# Crystals that contain magnesium: band gaps

For 12 crystals that contain magnesium, the band gaps were calculated with PBE+D3, using GPAW. The results are gathered in the table below. The crystal structures were relaxed beforehand with PBE, a different method from the one used for these values. We should keep in mind that the mean atomic mass is taken from the formula. It is not a calculated result.

| crystal | band gap (eV) | mean atomic mass (u) |
|---|---|---|
| MgH2 (rutile) | 3.7 | 8.8 |
| MgSO4 (Cmcm) | 5.6 | 20.1 |
| MgSiN2 (Pna2_1) | 4.0 | 20.1 |
| MgO (rock salt) | 4.5 | 20.2 |
| MgZnAl4O8 (F-43m) | 4.3 | 23.3 |
| Mg2ZnO3 (C2/m) | 2.9 | 27.0 |
| MgGeO3 (C2/c) | 2.5 | 29.0 |
| Mg2SeS (Pmc2_1) | 2.8 | 39.9 |
| MgZnCdO3 (Cmc2_1) | 1.0 | 41.7 |
| Mg10GaTl (C2) | 0.0 | 43.1 |
| MgZnCd2Se4 (Pm) | 1.0 | 78.8 |
| MgCd2TeSe2 (P3m1) | 0.7 | 89.1 |

The mean atomic mass and the band gap tend to move in opposite directions: where the mean atomic mass is higher, the band gap is mostly smaller. The tendency is not without exceptions. Compare MgO with MgH2: the mean atomic mass of MgO, 20.2 u, is higher than the 8.8 u of MgH2, and yet the band gap of MgO, 4.5 eV, is larger than that of MgH2, 3.7 eV.

If we take the 3 crystals that contain cadmium, their mean band gap is 0.9 eV. For the remaining crystals it is 3.4 eV. Of all the crystals listed, MgSO4 has the largest band gap, at 5.6 eV. The smallest band gap belongs to Mg10GaTl, at 0.0 eV. It is worth remembering that PBE+D3 usually gives band gaps smaller than those found by measurement. These results do not establish that each crystal can be made. A few of them exist only as entries on paper.